Shear modulus, elastic constant C13 and basal-plane lattice thermal conductivity at 300 K computed for crystals of space group I-4m2

This table contains calculated values of the shear modulus, elastic constant C13 and basal-plane lattice thermal conductivity at 300 K for 7 crystals of space group I-4m2. The calculations were made with PET-OMAD-S in UPET. Values of the mean atomic mass derive from the formula rather than from the calculations.

```
crystal     mean atomic mass (u)  shear modulus (GPa)  C13 (GPa)  basal-plane lattice thermal conductivity at 300 K (W/(m K))
KLiMgTe2                    65.1                  7.2          9                                                            1
In2CuAsS2                   72.0                 23.1         54                                                            8
Mg2CdS3                     42.9                 17.2         51                                                           10
Mg2Zn2CdS5                  45.2                 22.1         55                                                           12
AlGa2P3                     43.2                 43.9         60                                                           46
Ga2InP3                     57.9                 36.6         56                                                           47
AlGa2N3                     34.7                103.7        144                                                          115
```

The shear modulus mostly increases along with the elastic constant C13. This does not hold for Mg2Zn2CdS5 and In2CuAsS2. The elastic constant C13 of Mg2Zn2CdS5 is higher, 55 GPa against 54 GPa, while its shear modulus is lower, 22.1 GPa against 23.1 GPa. The highest shear modulus in the table is found for AlGa2N3 (103.7 GPa), the lowest for KLiMgTe2 (7.2 GPa).